### Band gap, density and density of states near the Fermi level of crystals that contain magnesium

Each row is one of 18 crystals that contain magnesium. The columns give the band gap, density and density of states near the Fermi level. These were calculated in SIESTA 5.4.2 with PBE.

| crystal | band gap (eV) | density (g/cm³) | DOS within 0.2 eV of the Fermi level (states/eV per atom) |
|---|---|---|---|
| MgZn4GaOs2 (R-3m) | 0.00 | 10.492 | 0.4 |
| Y2MgAu2Sn (P3m1) | 0.00 | 8.305 | 0.9 |
| BaMgBi2Sb2 (Cm) | 0.00 | 6.638 | 0.4 |
| Mg3Ir (P6_3/mmc) | 0.00 | 6.263 | 0.4 |
| Li4MgRh2Pb (R3m) | 0.00 | 6.037 | 0.4 |
| Mg2ZnTl (F-43m) | 0.00 | 5.950 | 0.4 |
| MgHgS2 (P4/mmm) | 0.00 | 5.885 | 0.2 |
| MgZn2 (C2/c) | 0.00 | 5.226 | 0.2 |
| Mg4Ni3Ag (Cmmm) | 0.00 | 5.158 | 0.6 |
| MgGeSbN (P3m1) | 0.00 | 4.439 | 0.1 |
| Mg5Au (R32) | 0.00 | 4.322 | 0.3 |
| LaMg2Ge2 (P-3m1) | 0.00 | 4.318 | 0.5 |
| Li4Mg2SnPb (R-3m) | 0.00 | 4.304 | 0.2 |
| YMg2B6 (Cmmm) | 0.00 | 3.515 | 0.2 |
| YMg (CsCl type) | 0.00 | 3.422 | 1.3 |
| Mg2Zn (C2/c) | 0.00 | 3.272 | 0.3 |
| Mg5In (R32) | 0.00 | 2.837 | 0.4 |
| CaLaMg4 (F-43m) | 0.00 | 2.718 | 0.7 |

The density varies without a clear pattern as the density of states near the Fermi level changes.